The effective hole mass, band gap and effective electron mass of 13 crystals that contain calcium appear in the table that follows. They come from calculations with PBE, carried out in VASP 6.6.1.

```json
[
  {"crystal": "NaCaIn3P4", "structure": "P-43m", "hole mass (mₑ)": 0.2, "band gap (eV)": 0.5, "electron mass (mₑ)": 0.070},
  {"crystal": "CaMg7Si4", "structure": "P-43m", "hole mass (mₑ)": 0.4, "band gap (eV)": 0.3, "electron mass (mₑ)": 0.218},
  {"crystal": "Ca2Zn5O7", "structure": "R3m", "hole mass (mₑ)": 0.9, "band gap (eV)": 1.1, "electron mass (mₑ)": 0.225},
  {"crystal": "CaZnSn2O6", "structure": "R3", "hole mass (mₑ)": 2.3, "band gap (eV)": 1.9, "electron mass (mₑ)": 0.249},
  {"crystal": "BaCaMg2O4", "structure": "P4/mmm", "hole mass (mₑ)": 1.0, "band gap (eV)": 0.4, "electron mass (mₑ)": 0.287},
  {"crystal": "Ca2MgZn2O5", "structure": "R3m", "hole mass (mₑ)": 1.0, "band gap (eV)": 1.5, "electron mass (mₑ)": 0.305},
  {"crystal": "CaLi2I4", "structure": "P-42m", "hole mass (mₑ)": 1.7, "band gap (eV)": 4.1, "electron mass (mₑ)": 0.411},
  {"crystal": "CaF2", "structure": "fluorite", "hole mass (mₑ)": 2.0, "band gap (eV)": 7.1, "electron mass (mₑ)": 0.551},
  {"crystal": "CaLaAlO4", "structure": "I4mm", "hole mass (mₑ)": 1.4, "band gap (eV)": 3.1, "electron mass (mₑ)": 0.680},
  {"crystal": "CaHfAl2O6", "structure": "R32", "hole mass (mₑ)": 0.9, "band gap (eV)": 3.9, "electron mass (mₑ)": 0.700},
  {"crystal": "Ca2Hf3PbO9", "structure": "P4/mmm", "hole mass (mₑ)": 1.7, "band gap (eV)": 2.8, "electron mass (mₑ)": 0.764},
  {"crystal": "Sr3CaNb2O9", "structure": "P-3m1", "hole mass (mₑ)": 1.6, "band gap (eV)": 2.9, "electron mass (mₑ)": 0.775},
  {"crystal": "CaSc2ZrO6", "structure": "R3", "hole mass (mₑ)": 2.3, "band gap (eV)": 4.3, "electron mass (mₑ)": 2.681}
]
```

Of all the crystals listed, CaSc2ZrO6 has the largest effective electron mass (2.681 mₑ) and NaCaIn3P4 the smallest (0.070 mₑ). Crystals with a larger effective electron mass tend, on the whole, to have a larger band gap as well. This does not hold for every pair. Although the effective electron mass of Ca2Hf3PbO9 (0.764 mₑ) is larger than that of CaLi2I4 (0.411 mₑ), the band gap of Ca2Hf3PbO9 is smaller: 2.8 eV against 4.1 eV.